## Band gap, density and mean nearest-neighbour distance of crystals of three elements

The band gap, density and mean nearest-neighbour distance of 15 crystals of three elements were calculated with r2SCAN+rVV10 in the unnamed code, and the results are collected in the following table. The mean atomic mass in the table is not a result of the calculations but follows directly from the formula.

<table>
<tr><th>crystal</th><th>mean atomic mass (u)</th><th>band gap (eV)</th><th>density (g/cm³)</th><th>mean nearest-neighbour distance (Å)</th></tr>
<tr><td>Pb2TeS (Pmmm)</td><td>144</td><td>0.447</td><td>7.88</td><td>3.0386</td></tr>
<tr><td>ZrHfSe4 (C2/m)</td><td>98</td><td>0.671</td><td>6.38</td><td>2.6726</td></tr>
<tr><td>TaSnSe4 (P-3m1)</td><td>103</td><td>0.000</td><td>7.04</td><td>2.6486</td></tr>
<tr><td>CdSnS2 (P4mm)</td><td>74</td><td>0.000</td><td>5.01</td><td>2.6208</td></tr>
<tr><td>Mn2AlCo (F-43m)</td><td>49</td><td>0.000</td><td>6.36</td><td>2.5513</td></tr>
<tr><td>LaHO (Fddd)</td><td>52</td><td>2.598</td><td>4.99</td><td>2.3998</td></tr>
<tr><td>ZrTiS4 (P2_12_12)</td><td>45</td><td>0.664</td><td>3.59</td><td>2.3914</td></tr>
<tr><td>MgZnS2 (P3m1)</td><td>38</td><td>3.038</td><td>3.05</td><td>2.3571</td></tr>
<tr><td>ZnPb3O4 (P4/mmm)</td><td>94</td><td>0.000</td><td>9.16</td><td>2.1766</td></tr>
<tr><td>ZnCdO2 (P-4m2)</td><td>52</td><td>0.316</td><td>6.35</td><td>2.0274</td></tr>
<tr><td>ScAl3N4 (P-43m)</td><td>23</td><td>3.723</td><td>3.33</td><td>1.9304</td></tr>
<tr><td>Si6GeC7 (R3m)</td><td>23</td><td>2.006</td><td>3.67</td><td>1.8891</td></tr>
<tr><td>SrGeF6 (Fm-3m)</td><td>34</td><td>7.233</td><td>3.09</td><td>1.8713</td></tr>
<tr><td>InBN2 (P-3m1)</td><td>38</td><td>0.000</td><td>4.66</td><td>1.8207</td></tr>
<tr><td>H12C11S (P-1)</td><td>7</td><td>2.797</td><td>1.35</td><td>1.1681</td></tr>
</table>

- The mean nearest-neighbour distance is largest for Pb2TeS, at 3.0386 Å, and smallest for H12C11S, at 1.1681 Å.
- Broadly speaking, the crystals with a larger mean nearest-neighbour distance are also those with a higher mean atomic mass, though the link is a tendency rather than a rule.
- Mn2AlCo and ZnPb3O4 go against this tendency. Mn2AlCo has the larger mean nearest-neighbour distance (2.5513 Å against 2.1766 Å), yet its mean atomic mass is lower: 49 u against 94 u.